### Calculated values of change in volume per atom, distance to the site's neighbours and density of states near the Fermi level for point defects in crystals that contain titanium

The table below lists the change in volume per atom, distance to the site's neighbours and density of states near the Fermi level of 9 point defects in crystals that contain titanium. I calculated all values with PBEsol in VASP.

<table>
<tr><th>crystal</th><th>crystal structure</th><th>defect</th><th>change in volume (%)</th><th>mean distance to neighbours (Å)</th><th>DOS within 0.4 eV of the Fermi level (states/eV per atom)</th></tr>
<tr><td>TiCo2</td><td>cubic Laves</td><td>Mo-doped, cell of 24 atoms</td><td>-0.12</td><td>2.732</td><td>1.447</td></tr>
<tr><td>Hf2TiC3</td><td>P2/m</td><td>25% Sc</td><td>-0.07</td><td>2.324</td><td>0.220</td></tr>
<tr><td>TiNi3As4</td><td>P-3m1</td><td>Ta-doped, cell of 32 atoms</td><td>0.30</td><td>2.663</td><td>0.481</td></tr>
<tr><td>Ti2Pd3Si2</td><td>R3m</td><td>12.5% Ge</td><td>0.32</td><td>2.828</td><td>0.476</td></tr>
<tr><td>Zr2TiNiSi4</td><td>Pm</td><td>6.25% Ga</td><td>0.53</td><td>2.647</td><td>0.530</td></tr>
<tr><td>Hf4Ti2C3N3</td><td>C2/m</td><td>16.7% B</td><td>0.85</td><td>2.231</td><td>0.249</td></tr>
<tr><td>TiO</td><td>NiAs type</td><td>Hf-doped, cell of 36 atoms</td><td>1.36</td><td>2.183</td><td>0.431</td></tr>
<tr><td>La2TiMoN4</td><td>P-6m2</td><td>S-doped, cell of 32 atoms</td><td>2.78</td><td>2.478</td><td>0.296</td></tr>
<tr><td>ZrTi4N5</td><td>I4/m</td><td>P-doped, cell of 30 atoms</td><td>3.88</td><td>2.336</td><td>0.431</td></tr>
</table>

A higher density of states near the Fermi level usually goes with a larger distance to the site's neighbours here. The tendency does not hold for Zr2TiNiSi4 with 6.25% Ga and Ti2Pd3Si2 with 12.5% Ge. The density of states near the Fermi level of Zr2TiNiSi4 with 6.25% Ga is 0.530 states/eV per atom and that of Ti2Pd3Si2 with 12.5% Ge is 0.476 states/eV per atom, but the distance to the site's neighbours of Zr2TiNiSi4 with 6.25% Ga, 2.647 Å, is smaller than the 2.828 Å of Ti2Pd3Si2 with 12.5% Ge. I find the highest density of states near the Fermi level for Mo-doped TiCo2, 1.447 states/eV per atom, and the lowest for Hf2TiC3 with 25% Sc, 0.220 states/eV per atom.